Below are the density and mean nearest-neighbour distance of 7 crystals that contain tin. The values are results of MACE-MPA-0+D3(BJ) calculations carried out with MACE 0.3.16.

| crystal | structure | density (g/cm³) | mean nearest-neighbour distance (Å) |
|---|---|---|---|
| HfSi2SnO8 | Immm | 6.626 | 1.841 |
| SnO2 | I-42d | 3.786 | 1.967 |
| MgSnO3 | R32 | 5.567 | 2.047 |
| Zr3SnO8 | I-42m | 6.198 | 2.062 |
| CaSnO3 | R3m | 5.102 | 2.094 |
| Zr2TiSnPb4O12 | I4mm | 8.062 | 2.106 |
| SnS2 | P6_3mc | 4.562 | 2.575 |

The highest density in the table is that of Zr2TiSnPb4O12, 8.062 g/cm³, and the lowest is that of SnO2, 3.786 g/cm³. Comparing the mean nearest-neighbour distance with the density for these crystals gives no clear relation. Although CaSnO3 and Zr2TiSnPb4O12 are close in mean nearest-neighbour distance, at 2.094 Å and 2.106 Å, their density values of 5.102 g/cm³ and 8.062 g/cm³ are clearly different.